Crystals of space group I-4: effective hole mass, mean nearest-neighbour distance and formation energy

For 11 crystals of space group I-4, the effective hole mass, mean nearest-neighbour distance and formation energy were calculated with LDA, using GPAW. The results are gathered in the table below.

| crystal | hole mass (mₑ) | mean nearest-neighbour distance (Å) | formation energy (eV/atom) |
|---|---|---|---|
| AlGaAg2Te4 | 0.15 | 2.63 | -0.2620 |
| Ga4SbAsP2 | 0.12 | 2.40 | -0.2844 |
| GaCu2BSe4 | 0.35 | 2.18 | -0.2886 |
| LiGa2CuTe4 | 0.23 | 2.56 | -0.4135 |
| Li2GaInTe4 | 0.35 | 2.64 | -0.5875 |
| LiGa2AgSe4 | 0.36 | 2.44 | -0.6459 |
| Ga2CdS4 | 0.41 | 2.31 | -0.7686 |
| Al2CuAgS4 | 0.70 | 2.28 | -0.8828 |
| Mg2SiSnN4 | 1.07 | 1.87 | -1.0144 |
| WMoPb2O8 | 1.27 | 1.89 | -2.1716 |
| BaMo2PbO8 | 2.03 | 1.89 | -2.4934 |

There is a tendency in the table for the effective hole mass to be smaller where the mean nearest-neighbour distance is larger. Li2GaInTe4 and Ga4SbAsP2 are one example that goes against this tendency. Li2GaInTe4 has the larger mean nearest-neighbour distance (2.64 Å against 2.40 Å), but its effective hole mass is larger: 0.35 mₑ against 0.12 mₑ.

The calculations describe each crystal as if it existed, but they do not show that it can be made, and some of these crystals exist only on paper.